Density of states near the Fermi level and distance to the site's neighbours across point defects in crystals that contain chromium

Here are 12 point defects in crystals that contain chromium, each with its density of states near the Fermi level and distance to the site's neighbours as calculated with r2SCAN in VASP.

```
crystal   crystal structure                      defect  DOS within 0.4 eV of the Fermi level (states/eV per atom)  mean distance to neighbours (Å)
Cr3Si                 Pm-3n                    12.5% Zn                                                      0.640                            2.524
CrCo2Si             Heusler  Mn-doped, cell of 32 atoms                                                      0.417                            2.423
CrB                    Cmcm  Cu-doped, cell of 24 atoms                                                      0.607                            2.200
TaCr2           cubic Laves  Mo-doped, cell of 24 atoms                                                      0.963                            2.508
Cr                      bcc                    6.25% Ti                                                      0.589                            2.497
CrMoC2             P6_3/mmc                      25% Co                                                      0.556                            2.017
CrWCN                  Pmm2                     12.5% V                                                      0.370                            2.112
Nb2Cr2CN               P4mm  Zr-doped, cell of 24 atoms                                                      0.451                            2.222
Nb2CrCo3           P6_3/mmc                      25% Zn                                                      1.126                            2.418
CrB4                   Pnnm                     6.25% S                                                      0.234                            2.017
Cr3Ir                 Pm-3n                    12.5% Ru                                                      1.309                            2.558
TiCrN2               P4/mmm  Mn-doped, cell of 32 atoms                                                      0.303                            2.147
```

The distance to the site's neighbours mostly goes up with the density of states near the Fermi level. The tendency does not hold for Cu-doped CrB and Mn-doped CrCo2Si. With 0.607 states/eV per atom, Cu-doped CrB has a higher density of states near the Fermi level than Mn-doped CrCo2Si (0.417 states/eV per atom), while its distance to the site's neighbours, 2.200 Å, is smaller than that of Mn-doped CrCo2Si (2.423 Å).